Crystals of the CdI2 type that contain bromine: computed band gaps

Below are 6 crystals of the CdI2 type that contain bromine with their band gaps. The values were calculated with LDA, using GPAW 26.7.0. The structures used here were relaxed beforehand with rev-vdW-DF2. The mean atomic mass in the table is not a calculated result. It follows from the formula.

```
crystal,mean atomic mass (u),band gap (eV)
MnBr2,71.6,1.1
FeBr2,71.9,0.0
NiBr2,72.8,0.2
CoBr2,72.9,0.0
CuBr2,74.5,0.0
SnBr2,92.8,1.7
```

I see no clear link between the band gap and the mean atomic mass here.